Let us work through a set of 6 crystals of space group R3m that contain sulfur. Their lattice parameter a, formation energy and minimum direct gap were calculated with SIESTA 5.4.2 at the PBE+D3 level and are listed below. The mean atomic mass is not a result of the calculations. It follows directly from the chemical formula.

```
crystal   a (Å)  formation energy (eV/atom)  minimum direct gap (eV)  mean atomic mass (u)
ZnS       3.829                      -0.885                    2.394                  48.7
MgHgS2    4.128                      -0.946                    0.932                  72.3
GaInS2    3.768                      -0.685                    0.883                  62.2
InS       3.933                      -0.636                    0.659                  73.4
Sb2TeSeS  4.143                      -0.260                    0.496                  96.4
ZnIn2S4   3.918                      -0.704                    0.310                  60.5
```

The largest lattice parameter a in the table belongs to Sb2TeSeS (4.143 Å). The smallest belongs to GaInS2 (3.768 Å). Now compare lattice parameter a with mean atomic mass. On the whole, the crystals with a larger lattice parameter a are also the ones whose mean atomic mass is higher. An exception appears with ZnS and GaInS2. Although ZnS has the larger lattice parameter a (3.829 Å against 3.768 Å), its mean atomic mass of 48.7 u is lower than the 62.2 u of GaInS2.